Table of band gap and effective hole mass for single layers

The following table gives band gap and effective hole mass for 9 single layers. Each value is a calculated one. The method is rev-vdW-DF2, and the program is CP2K. All structures were first relaxed with PBE+D3(BJ). The calculations here used those structures.

```
crystal     band gap (eV)  hole mass (mₑ)
WSeS                1.795            0.47
W2MoSe3S3           1.701            0.52
MoSe2               1.568            0.63
Cu2WSe2S2           1.455            0.49
ZnSnSe2             1.335            0.23
Zn2PI               1.146            0.17
HfSe2               0.616            0.18
ZrSeS               0.599            0.20
ZrHf2Se4S2          0.559            0.18
```

There is a trend between the band gap and the effective hole mass. Crystals with a larger band gap mostly show a larger effective hole mass. An exception is WSeS. Its band gap of 1.795 eV is larger than the 1.568 eV of MoSe2. Its effective hole mass of 0.47 mₑ is smaller than the 0.63 mₑ of MoSe2. The 3 crystals that contain tungsten have a mean band gap of 1.650 eV. The others have a mean of 0.971 eV. The smallest band gap belongs to ZrHf2Se4S2 (0.559 eV). The largest belongs to WSeS (1.795 eV).